Using VASP 6.6.1 at the LAK level, we obtain the effective electron mass, minimum direct gap, density and mean nearest-neighbour distance for 6 crystals of space group Pnma. The table below summarizes them.

```
crystal  electron mass (mₑ)  minimum direct gap (eV)  density (g/cm³)  mean nearest-neighbour distance (Å)
CsPbBr3                0.74                    3.486              5.0                                 3.14
CsBaBr3                0.39                    4.899              4.1                                 3.31
Li2HIO                 0.41                    4.913              2.7                                 1.71
CsSnBr3                0.67                    3.063              4.3                                 3.05
CsSrBr3                0.38                    5.077              3.9                                 3.16
Li2HClO                0.57                    5.580              1.5                                 1.63
```

CsPbBr3 shows the highest density in the table (5.0 g/cm³), while Li2HClO shows the lowest (1.5 g/cm³). A higher density tends to go with a smaller minimum direct gap in this table. CsPbBr3 and CsSnBr3 depart from the trend. With a density of 5.0 g/cm³, CsPbBr3 exceeds CsSnBr3 (4.3 g/cm³), yet the minimum direct gap of CsPbBr3, 3.486 eV, is larger than that of CsSnBr3, 3.063 eV.